# Table of minimum direct gaps for crystals of space group C2/m

I ran HSEsol calculations in the unnamed code for 14 crystals of space group C2/m, and the table collects the resulting minimum direct gaps. For the structures themselves, a relaxation with PBE was done first, and these calculations start from it. The mean atomic mass in the table is not a calculated result. It follows directly from the formula.

\begin{tabular}{lrr}
\hline
crystal & mean atomic mass (u) & minimum direct gap (eV) \\
\hline
Al2O3 & 20 & 6.463 \\
ScAlN2 & 25 & 3.443 \\
TiO2 & 27 & 4.460 \\
Sc3AlN4 & 27 & 2.394 \\
ZnSiO3 & 28 & 4.471 \\
NbAlO4 & 31 & 5.279 \\
YAlN2 & 36 & 2.930 \\
ZrTiZn2O6 & 37 & 4.097 \\
Ga2O3 & 37 & 3.697 \\
AlGa6N7 & 39 & 2.083 \\
Ga4GeS8 & 47 & 1.594 \\
Y6AlN7 & 47 & 1.681 \\
AlIn6N7 & 58 & 1.726 \\
CdPb5Te6 & 160 & 1.332 \\
\hline
\end{tabular}

Looking at the minimum direct gap, the range runs from 1.332 eV for CdPb5Te6 up to 6.463 eV for Al2O3. In most cases, a crystal whose mean atomic mass is higher has a minimum direct gap that is smaller. The trend does not hold everywhere. NbAlO4 has a higher mean atomic mass than ScAlN2 (31 u vs. 25 u), and still its minimum direct gap (5.279 eV) is larger than that of ScAlN2 (3.443 eV). Another exception shows up when ZrTiZn2O6 is compared with Sc3AlN4. The mean atomic mass of ZrTiZn2O6 is higher, 37 u against 27 u, yet its minimum direct gap is larger: 4.097 eV for ZrTiZn2O6 and 2.394 eV for Sc3AlN4. The mean minimum direct gap is 4.745 eV for the 6 crystals that contain oxygen and 2.148 eV for all the others.